### Elastic constant C11, longitudinal speed of sound and Young's modulus across a set of crystals that contain cobalt

Using UPET 0.3.1 with PET-OMat-S, the elastic constant C11, longitudinal speed of sound and Young's modulus were calculated for 16 crystals that contain cobalt. The table below shows what came out. The mean atomic mass is given for reference. It follows from the formula and is not something the calculations produce.

```
crystal              C11 (GPa)  longitudinal speed of sound (km/s)  Young's modulus (GPa)  mean atomic mass (u)
Al4CoRh (R-3m)           164.0                                 5.9                  92.79                  45.0
CoPdSi4 (P4/mmm)         206.1                                 6.0                 116.50                  46.3
CoAg (NiAs type)         208.2                                 4.4                 117.15                  83.4
Fe4Co3Ni (I4/mmm)        280.8                                 5.2                 121.26                  57.4
Co3SiGe (P-6m2)          261.1                                 5.8                 152.77                  55.5
Co4Mo4SiGe3 (P-43m)      254.2                                 5.6                 164.80                  72.1
VCo2Si2 (I4/mmm)         254.9                                 6.7                 165.53                  45.0
Co2AsP (P-6m2)           247.2                                 6.1                 174.52                  55.9
ScTaMnCo (P4mm)          286.9                                 5.1                 183.02                  84.9
CoNiCuMo (I-4m2)         261.7                                 5.7                 193.77                  69.3
Al3Co4Si (R3)            278.9                                 6.8                 216.26                  43.1
HfInFeCo (F-43m)         263.6                                 4.9                 224.75                 102.0
Nb6CoRh (Pm-3)           387.0                                 5.9                 233.62                  89.9
MnCoNi (I4mm)            264.9                                 5.2                 235.26                  57.5
CoNi2Pt (R3m)            371.7                                 5.2                 251.85                  92.8
TiNb3Co8 (P-4m2)         352.6                                 6.3                 276.14                  66.5
```

The elastic constant C11 spans a range from 164.0 GPa for Al4CoRh up to 387.0 GPa for Nb6CoRh. These are the lowest and highest values in the table. As a rule, crystals with a higher Young's modulus also have a higher elastic constant C11, though the rule does not hold in every case. We can see an exception when we compare Co2AsP with Fe4Co3Ni. Co2AsP has the higher Young's modulus (174.52 GPa against 121.26 GPa), and yet its elastic constant C11 of 247.2 GPa is lower than the 280.8 GPa of Fe4Co3Ni. It is instructive to compare Nb6CoRh with MnCoNi. Their Young's modulus is almost the same (233.62 GPa and 235.26 GPa), yet the elastic constant C11 is 387.0 GPa for Nb6CoRh and 264.9 GPa for MnCoNi.